# Density and lattice parameter a across crystals of space group P2/m that contain aluminium

This table gives density and lattice parameter a for 11 crystals of space group P2/m that contain aluminium. Calculations done in SIESTA 5.4.2 at the LDA level. Not computed: mean atomic mass. It is fixed by the formula.

```
crystal,mean atomic mass (u),density (g/cm³),a (Å)
Al2CuPt,78.15,9.535,4.39
AlCo2Ag3,78.08,9.524,4.53
Al2CuAu,78.62,8.983,4.43
Al6CoCu4Ir,55.60,7.019,4.85
Al2CuAg,56.34,6.517,4.53
Al6CoCu4Rh,48.16,6.115,4.83
Al6CoCu4Ru,48.01,6.057,4.85
Al6CoNiCu4,44.48,5.862,4.74
Ti3Al2Cu,43.52,4.947,4.80
Al4Se3S3,44.10,3.727,6.15
MgAl,25.64,2.253,5.09
```

As mean atomic mass goes up, lattice parameter a mostly goes down. A few rows do not fit. Al6CoCu4Ir is an exception with respect to Al6CoNiCu4. Its mean atomic mass is higher (55.60 u against 44.48 u), but its lattice parameter a is larger (4.85 Å against 4.74 Å). Split the table. The 8 crystals that contain copper have a mean lattice parameter a of 4.68 Å. The remaining ones have 5.26 Å. Al4Se3S3 has the largest lattice parameter a in the table, 6.15 Å. Al2CuPt has the smallest, 4.39 Å.